### Calculated formation energy and longitudinal speed of sound of crystals of space group P-62m

For each of 18 crystals of space group P-62m, the table gives formation energy and longitudinal speed of sound. Values are results of PET-OMat-S calculations carried out with UPET.

```
crystal      formation energy (eV/atom)  longitudinal speed of sound (km/s)
CoMoGe                          -0.1096                               5.861
Ta2NbC3                         -0.2015                               6.316
Ta3Nb2WC6                       -0.2026                               6.310
Ta3NbW2C6                       -0.2210                               6.330
Hf6Ga2Mo                        -0.2246                               3.538
RuWSi                           -0.2366                               5.789
Mo6As5P                         -0.2922                               6.297
Hf6Ga2Re                        -0.2974                               3.606
Ta6Si2Ge                        -0.3664                               4.818
TiMoGe                          -0.4245                               5.799
ThCoSn                          -0.5347                               4.023
Zr6GaTe2                        -0.6047                               4.816
Sc3Al3Ga2Ru                     -0.6490                               6.000
Ti3Co3SiGe2                     -0.6736                               6.429
ThPtPb                          -0.7693                               3.311
Hf2NbMo3N6                      -0.9144                               7.311
HfIrSi                          -1.0550                               4.986
Zr6TeSe5                        -1.2041                               5.457
```

In this table the formation energy is highest for CoMoGe and lowest for Zr6TeSe5, with values of -0.1096 eV/atom and -1.2041 eV/atom. No clear dependence of the longitudinal speed of sound on the formation energy can be read from the table. Splitting the table by whether the crystals contain carbon gives mean formation energies of -0.2084 eV/atom for those 3 crystals and -0.5571 eV/atom for the others.